The maximum atomic spin moment, formation energy, band gap on the k-point mesh and volume per atom shown here were obtained from PBE+U calculations in VASP for 9 crystals that contain oxygen. A gap below 0.1 eV counts as zero.

\begin{tabular}{lrrrrr}
\hline
crystal & structure & max. spin moment of an atom (μB) & formation energy (eV/atom) & gap on the k-point mesh (eV) & volume per atom (Å³) \\
\hline
La4CrCuO8 & P4/mmm & 3.56 & -3.19 & 0.0 & 14.79 \\
MnAl2O4 & spinel & 4.57 & -3.05 & 3.1 & 10.21 \\
Li3Ti4Cr2O13 & C2/m & 2.64 & -2.84 & 0.0 & 11.78 \\
BaMn2Fe2O8 & R-3 & 4.13 & -1.96 & 1.3 & 14.29 \\
SrMnInO4 & Pnma & 2.17 & -1.96 & 0.7 & 16.15 \\
KVCuO3 & C2/c & 1.06 & -1.94 & 1.8 & 16.52 \\
LiMn3Co2O8 & Cm & 3.86 & -1.83 & 0.4 & 10.64 \\
Cr2CdNiO6 & P1 & 2.28 & -1.71 & 0.7 & 10.94 \\
NaCo2SbO4 & P4/nmm & 2.64 & -1.51 & 2.0 & 15.44 \\
\hline
\end{tabular}

I found that a larger maximum atomic spin moment usually went together with a smaller volume per atom. An exception to this was La4CrCuO8: its maximum atomic spin moment (3.56 μB) was larger than that of Cr2CdNiO6 (2.28 μB), but its volume per atom (14.79 Å³) was larger than that of Cr2CdNiO6 (10.94 Å³). The largest volume per atom in the table was found for KVCuO3, at 16.52 Å³, while the smallest volume per atom was that of MnAl2O4, at 10.21 Å³.